### Crystals of four elements: Poisson's ratio, volume per atom and Young's modulus

The table holds calculated Poisson's ratio, volume per atom and Young's modulus for 10 crystals of four elements. All runs used LDA in the unnamed plane-wave code.

```
crystal	structure	Poisson's ratio	volume per atom (Å³)	Young's modulus (GPa)
Si7Ge3SnC5	Cm	0.2493	14.01	198.96
HfTiTaN3	P-3m1	0.2668	10.18	454.51
LiBiSO	P4/nmm	0.2693	15.57	109.90
BaLaTi2O6	Fm-3m	0.2701	11.89	286.10
Na2TaNbO6	P4/mmm	0.2703	12.00	293.06
AlGa2InO6	R3	0.3008	9.76	260.90
ScAlGa2O6	Cm	0.3120	10.45	195.78
ZnFe2Co4Si	P4/nmm	0.3189	10.48	264.96
CsPbBr2Cl	P4/mmm	0.3373	36.99	26.15
ZnCd2Te2Se	Imm2	0.3453	28.83	48.80
```

I find the largest volume per atom for CsPbBr2Cl (36.99 Å³) and the smallest for AlGa2InO6 (9.76 Å³). As a rule, the volume per atom is smaller where the Young's modulus is higher, with some exceptions. I note an exception in Na2TaNbO6 and AlGa2InO6. The Young's modulus is 293.06 GPa for Na2TaNbO6 and 260.90 GPa for AlGa2InO6, and the volume per atom is 12.00 Å³ and 9.76 Å³, so the volume per atom of Na2TaNbO6 is larger. The 5 crystals that contain oxygen have a mean volume per atom of 11.93 Å³. The others average 20.10 Å³.